Below are the volume per atom and density of 12 crystals of space group Pmn2_1 that contain carbon. The calculations used PBE as implemented in VASP 6.6.1. The column for mean atomic mass comes from the formula, not from the calculations.

| crystal | volume per atom (Å³) | density (g/cm³) | mean atomic mass (u) |
|---|---|---|---|
| Zn6TeCN2 | 19.7 | 4.7 | 55.99 |
| Si2GeC | 15.8 | 3.7 | 35.20 |
| Ta2Nb2TeC2S | 15.0 | 10.2 | 91.42 |
| Si3C | 14.9 | 2.7 | 24.07 |
| TiCO4 | 13.6 | 2.5 | 20.65 |
| Co2TeC | 13.5 | 7.9 | 64.37 |
| RuCS | 11.9 | 6.8 | 48.38 |
| VWC | 11.8 | 11.6 | 82.26 |
| TaNbCN | 11.2 | 11.1 | 74.97 |
| NbMoCN | 10.5 | 8.5 | 53.72 |
| Os2B3C | 9.1 | 12.9 | 70.82 |
| Ru2B3C | 8.9 | 7.7 | 41.10 |

The density and the mean atomic mass tend to rise together: a higher density usually comes with a higher mean atomic mass. Os2B3C and Ta2Nb2TeC2S go against this tendency. Os2B3C has the higher density (12.9 g/cm³ against 10.2 g/cm³), yet its mean atomic mass is lower: 70.82 u against 91.42 u. The volume per atom is 15.0 Å³ for Ta2Nb2TeC2S and 9.1 Å³ for Os2B3C. This difference more than makes up for the heavier atoms of Ta2Nb2TeC2S, which is why Ta2Nb2TeC2S has the lower density. Averaged over the 3 crystals that contain niobium, the density is 9.9 g/cm³. For the rest it is 6.7 g/cm³.